Here we compare 6 crystals of space group Cc. We calculate their entropy at 298 K, Grüneisen parameter and maximum zone-centre phonon frequency without LO shift with PBEsol, using VASP.

```json
[
  {"crystal": "Al2S3", "entropy at 298 K (J/(K·mol of atoms))": 24.16, "Grüneisen parameter at 300 K": 0.488, "max. phonon at Γ, no LO shift (cm⁻¹)": 497.65},
  {"crystal": "In2S3", "entropy at 298 K (J/(K·mol of atoms))": 33.51, "Grüneisen parameter at 300 K": 0.347, "max. phonon at Γ, no LO shift (cm⁻¹)": 332.94},
  {"crystal": "SiS2", "entropy at 298 K (J/(K·mol of atoms))": 24.76, "Grüneisen parameter at 300 K": 0.577, "max. phonon at Γ, no LO shift (cm⁻¹)": 559.15},
  {"crystal": "Ga2S3", "entropy at 298 K (J/(K·mol of atoms))": 28.77, "Grüneisen parameter at 300 K": 0.567, "max. phonon at Γ, no LO shift (cm⁻¹)": 392.00},
  {"crystal": "GeO2", "entropy at 298 K (J/(K·mol of atoms))": 21.36, "Grüneisen parameter at 300 K": 0.273, "max. phonon at Γ, no LO shift (cm⁻¹)": 964.30},
  {"crystal": "SiSe2", "entropy at 298 K (J/(K·mol of atoms))": 33.92, "Grüneisen parameter at 300 K": 0.629, "max. phonon at Γ, no LO shift (cm⁻¹)": 452.96}
]
```

The maximum zone-centre phonon frequency without LO shift is highest for GeO2 and lowest for In2S3: 964.30 cm⁻¹ against 332.94 cm⁻¹. The maximum zone-centre phonon frequency without LO shift and the entropy at 298 K mostly move in opposite directions in this table. The tendency fails for SiS2 against Al2S3: the maximum zone-centre phonon frequency without LO shift of SiS2 is higher (559.15 cm⁻¹ versus 497.65 cm⁻¹), and still its entropy at 298 K is higher (24.76 J/(K·mol of atoms) versus 24.16 J/(K·mol of atoms)). Down the group, the maximum zone-centre phonon frequency without LO shift goes down steadily: Al2S3 497.65 cm⁻¹, Ga2S3 392.00 cm⁻¹, In2S3 332.94 cm⁻¹.